# Table of net spin moment per atom and band gap on the k-point mesh for crystals that contain manganese

The table below lists the calculated net spin moment per atom and band gap on the k-point mesh of 8 crystals that contain manganese, obtained with r2SCAN in VASP. All geometries come from an earlier relaxation with PBE+U. A gap below 0.1 eV counts as zero.

```
crystal,net moment per atom (μB),gap on the k-point mesh (eV)
Ba2MnTeO6 (I4/mmm),0.000,0.8
Sr4VMnO8 (Cmmm),0.000,0.4
MnFeSb2O6 (C2/c),0.100,0.4
Mg6MnZnO8 (P4/mmm),0.312,0.7
Mn5MoO8 (C2),0.357,0.0
MnZnAg2F7 (Imma),0.364,0.3
Mn2Cr2CuO8 (Cmce),0.913,0.0
Mn2ReO6 (P4_2/mnm),1.000,0.0
```

As a rule, though not without exceptions, a larger net spin moment per atom goes with a smaller band gap on the k-point mesh in this table. Mg6MnZnO8 runs against this trend. Its net spin moment per atom is larger than that of Sr4VMnO8 (0.312 μB against 0.000 μB), yet its band gap on the k-point mesh is larger (0.7 eV against 0.4 eV).

These calculations say nothing about whether each crystal can be made, and some are known only on paper.